For 13 crystals that contain lead, the minimum direct gaps were calculated with PBE0@PBE using GPAW 26.7.0. The results are tabulated below. The crystal structures had been relaxed with PBE before these calculations. The mean atomic mass was added from the formula and did not come from the calculations.

```
crystal     structure  mean atomic mass (u)  minimum direct gap (eV)
BaZr2PbO6        Amm2                  62.3                    5.849
Ga2PbO4            Cc                  58.7                    5.637
Ga2PbO4          Ama2                  58.7                    5.637
Sr2Hf3PbO9     P4/mmm                  70.8                    5.296
HfSnPb2O6       Fm-3m                  80.8                    4.681
BaSn2PbO6      P4/mmm                  67.8                    3.784
HfMoPbO6        F-43m                  64.2                    3.738
SnPb2S4          Ama2                  94.5                    3.239
SnPb2Se4         Ama2                 121.3                    2.715
Si2SnPbO8        Pmmm                  42.5                    2.463
CaPbTe2        P4/mmm                 125.6                    2.043
SnPb2Te4         Ama2                 149.1                    1.838
HgPb2Se3        P-3m1                 142.0                    1.412
```

The largest minimum direct gap in the table was found for BaZr2PbO6, at 5.849 eV. The smallest minimum direct gap was that of HgPb2Se3, at 1.412 eV. A higher mean atomic mass tended to go with a smaller minimum direct gap in this table. Against this tendency, the minimum direct gap of Sr2Hf3PbO9 (5.296 eV) was larger than that of Si2SnPbO8 (2.463 eV), even though Sr2Hf3PbO9 had the higher mean atomic mass (70.8 u against 42.5 u). The minimum direct gap decreased steadily down the group: SnPb2S4 3.239 eV, SnPb2Se4 2.715 eV, SnPb2Te4 1.838 eV. For the 8 crystals that contain oxygen, the mean minimum direct gap came to 4.636 eV. For the remaining crystals it came to 2.249 eV. Whether every one of these crystals can actually be made was not settled by the calculations, and some are known only on paper.